### Table of maximum zone-centre phonon frequency without LO shift, Fermi velocity, formation energy and product of resistivity and mean free path for crystals of space group P4mm

This table covers 12 crystals of space group P4mm. For each, it gives the maximum zone-centre phonon frequency without LO shift, Fermi velocity, formation energy and product of resistivity and mean free path. We calculated them with PBEsol in the unnamed code.

| crystal | max. phonon at Γ, no LO shift (cm⁻¹) | mean Fermi velocity (×10⁵ m/s) | formation energy (eV/atom) | resistivity × mean free path (×10⁻¹⁶ Ω m²) |
|---|---|---|---|---|
| CuRuMo2 | 232 | 2.6 | 0.2223 | 10.0 |
| CoCu2Mo | 277 | 3.2 | 0.1425 | 9.9 |
| NiCu2Ag | 260 | 5.0 | 0.1138 | 8.7 |
| TiTaMo2 | 281 | 4.5 | -0.0909 | 6.1 |
| AlCoCu2 | 339 | 3.6 | -0.1522 | 11.6 |
| VIrRuGe | 299 | 3.8 | -0.2586 | 7.4 |
| NbAlRhW | 334 | 3.0 | -0.2609 | 10.8 |
| NbAlCoCu | 330 | 3.6 | -0.2688 | 11.4 |
| TiAlNiAg | 296 | 3.6 | -0.3107 | 8.1 |
| NbAlRhMo | 332 | 2.8 | -0.3545 | 10.0 |
| TiAlCoCu | 324 | 3.0 | -0.3727 | 11.1 |
| TiAlRhIr | 365 | 3.1 | -0.9025 | 10.3 |

The maximum zone-centre phonon frequency without LO shift ranges from 232 cm⁻¹ for CuRuMo2 to 365 cm⁻¹ for TiAlRhIr. The maximum zone-centre phonon frequency without LO shift and the formation energy tend to move in opposite directions. A higher maximum zone-centre phonon frequency without LO shift usually goes with a lower formation energy. AlCoCu2 and TiAlNiAg go against this trend. AlCoCu2 has the higher maximum zone-centre phonon frequency without LO shift of the two, 339 cm⁻¹ against 296 cm⁻¹. Yet its formation energy is higher: -0.1522 eV/atom against -0.3107 eV/atom. Crystals that contain aluminium number 7. On average their maximum zone-centre phonon frequency without LO shift is 331 cm⁻¹, against 270 cm⁻¹ for the others.

The calculations say nothing about whether these crystals can be made. Some of them exist only on paper.